Crystals that contain barium compared by densities of states near the Fermi level

This table summarises the densities of states near the Fermi level of 10 crystals that contain barium. The values are not measured but were calculated with MS2 in VASP. The geometries were not optimised in this step, having previously been relaxed with PBEsol. Of the quantities listed, only the mean atomic mass is independent of the calculations, since it is fixed by the formula.

\begin{tabular}{lrrr}
\hline
crystal & structure & mean atomic mass (u) & DOS within 0.2 eV of the Fermi level (states/eV per atom) \\
\hline
Ba2TiNbO6 & P4/mmm & 51.14 & 0.20 \\
Ba2TaRuO6 & P4/mmm & 65.27 & 0.21 \\
BaFeO3 & cubic perovskite & 48.23 & 0.22 \\
Ba2NbVO6 & P4/mmm & 51.45 & 0.23 \\
Ba2TaFeO6 & P4/mmm & 60.74 & 0.27 \\
BaNbMnAs2 & I-4m2 & 87.00 & 0.44 \\
BaAl2PbO6 & P4/mmm & 49.45 & 0.48 \\
BaNbMnBi2 & I-4m2 & 140.63 & 0.49 \\
Ba3N & P6\_3/mcm & 106.50 & 0.75 \\
Ba3P & P6\_3/mcm & 110.74 & 1.04 \\
\hline
\end{tabular}

As a rule, though with some exceptions, the crystals with a higher mean atomic mass are also those with a higher density of states near the Fermi level. One departure concerns Ba2TaRuO6 and BaAl2PbO6. With a mean atomic mass of 65.27 u, Ba2TaRuO6 exceeds BaAl2PbO6 (49.45 u), while its density of states near the Fermi level, at 0.21 states/eV per atom, is lower than that of BaAl2PbO6, at 0.48 states/eV per atom.

The comparison of Ba2TiNbO6 with BaFeO3 likewise departs from the trend. Here Ba2TiNbO6 exhibits the higher mean atomic mass (51.14 u versus 48.23 u), yet its density of states near the Fermi level of 0.20 states/eV per atom is lower than the 0.22 states/eV per atom found for BaFeO3. The 6 crystals that contain oxygen have a mean density of states near the Fermi level of 0.27 states/eV per atom, compared with 0.68 states/eV per atom for the remainder.